### Table of maximum atomic spin moment and density of states near the Fermi level for films that contain cobalt

Calculated maximum atomic spin moment and density of states near the Fermi level are given below for 8 films that contain cobalt. All values were obtained with PBE using CP2K. The geometries come from an earlier relaxation with PBEsol.

```
crystal            crystal structure                    film  max. spin moment of an atom (μB)  DOS within 0.2 eV of the Fermi level (states/eV per atom)
Co3Ge2(11-20)                  P-6m2                   3.9 Å                              1.29                                                       1.26
AlCo2Ir(010)                    Immm                   8.2 Å                              1.68                                                       0.95
Al2CoNiCu2(10-10)                  –  7 Å, Co at the surface                              1.47                                                       0.78
Al2CoIr(110)                  P4/mmm                   6.2 Å                              0.54                                                       0.61
HfCo(110)                  CsCl type                  11.0 Å                              0.99                                                       0.60
SrCo2P2(101)                  I4/mmm                   7.1 Å                              0.00                                                       0.54
CoRuSi2(001)                    P2_1                   9.1 Å                              0.00                                                       0.48
CoSi(110)                  CsCl type                  11.7 Å                              0.69                                                       0.48
```

There is a broad tendency for the density of states near the Fermi level and the maximum atomic spin moment to rise together, with some exceptions. The tendency does not hold for SrCo2P2(101) and CoSi(110). Although SrCo2P2(101) has a higher density of states near the Fermi level (0.54 states/eV per atom, against 0.48 states/eV per atom for CoSi(110)), its maximum atomic spin moment of 0.00 μB is smaller than the 0.69 μB of CoSi(110).